This data set holds 8 films that contain silver with their work function and surface energy, all calculated with PBE using GPAW 26.7.0.

```
crystal          crystal structure    film  work function (eV)  surface energy (J/m²)
AgIrRu2(110)                  Pmmm   6.7 Å               4.945                  1.806
CoAgAs2(11-20)               P-3m1   5.7 Å               4.788                  0.850
Ag3Au(0001)               P6_3/mmc   9.6 Å               4.566                  0.703
MgNi2AgGe2(100)             Pmn2_1   8.1 Å               4.396                  1.062
Al3Ag(111)              Cu3Au type   4.7 Å               4.259                  0.677
AgSn2(111)                fluorite   7.9 Å               4.045                  0.369
Al5Ag(100)                    C2/m  14.1 Å               4.010                  0.822
Na2AgSn(10-10)            P6_3/mmc   4.2 Å               2.879                  0.422
```

The highest surface energy in the table belonged to AgIrRu2(110) (1.806 J/m²), the lowest to AgSn2(111) (0.369 J/m²). A larger work function tended to go with a higher surface energy in this table. Al3Ag(111) and Al5Ag(100) did not fit this. The work function of Al3Ag(111) was larger (4.259 eV against 4.010 eV), but its surface energy, 0.677 J/m², was lower than the 0.822 J/m² of Al5Ag(100).